For 11 sulfur-doped crystals that contain phosphorus, the change in volume per atom and distance to the site's neighbours were calculated with r2SCAN using VASP. The results are tabulated below.

```json
[
  {"crystal": "In3P2N", "crystal structure": "P3m1", "defect": "S-doped, cell of 24 atoms", "change in volume (%)": 4.6, "mean distance to neighbours (Å)": 2.685},
  {"crystal": "In3SbP2", "crystal structure": "P3m1", "defect": "S-doped, cell of 24 atoms", "change in volume (%)": -1.6, "mean distance to neighbours (Å)": 2.672},
  {"crystal": "In3As2P", "crystal structure": "Pmm2", "defect": "S-doped, cell of 24 atoms", "change in volume (%)": 1.5, "mean distance to neighbours (Å)": 2.662},
  {"crystal": "ZrOsP", "crystal structure": "P-62m", "defect": "S-doped, cell of 27 atoms", "change in volume (%)": 0.3, "mean distance to neighbours (Å)": 2.585},
  {"crystal": "TaNbP2", "crystal structure": "Cm", "defect": "S-doped, cell of 24 atoms", "change in volume (%)": -0.3, "mean distance to neighbours (Å)": 2.535},
  {"crystal": "AlGa2AsP2", "crystal structure": "P3m1", "defect": "S-doped, cell of 24 atoms", "change in volume (%)": 0.8, "mean distance to neighbours (Å)": 2.467},
  {"crystal": "MoP", "crystal structure": "WC type", "defect": "S-doped, cell of 36 atoms", "change in volume (%)": 0.0, "mean distance to neighbours (Å)": 2.454},
  {"crystal": "Al3As2P", "crystal structure": "I-4m2", "defect": "S-doped, cell of 30 atoms", "change in volume (%)": -0.5, "mean distance to neighbours (Å)": 2.450},
  {"crystal": "Al5GaAs3P3", "crystal structure": "P3m1", "defect": "S-doped, cell of 36 atoms", "change in volume (%)": -0.2, "mean distance to neighbours (Å)": 2.449},
  {"crystal": "Al3Ga3PN5", "crystal structure": "P3m1", "defect": "S-doped, cell of 36 atoms", "change in volume (%)": 4.2, "mean distance to neighbours (Å)": 2.322},
  {"crystal": "WP2", "crystal structure": "Cmc2_1", "defect": "S-doped, cell of 36 atoms", "change in volume (%)": 0.0, "mean distance to neighbours (Å)": 2.156}
]
```

At the top of the range for distance to the site's neighbours stood S-doped In3P2N with 2.685 Å, and at the bottom stood S-doped WP2 with 2.156 Å. Across these crystals, the distance to the site's neighbours showed no clear dependence on the change in volume per atom. Mean distance to the site's neighbours: 2.673 Å for the 3 crystals that contain indium, 2.427 Å for the others.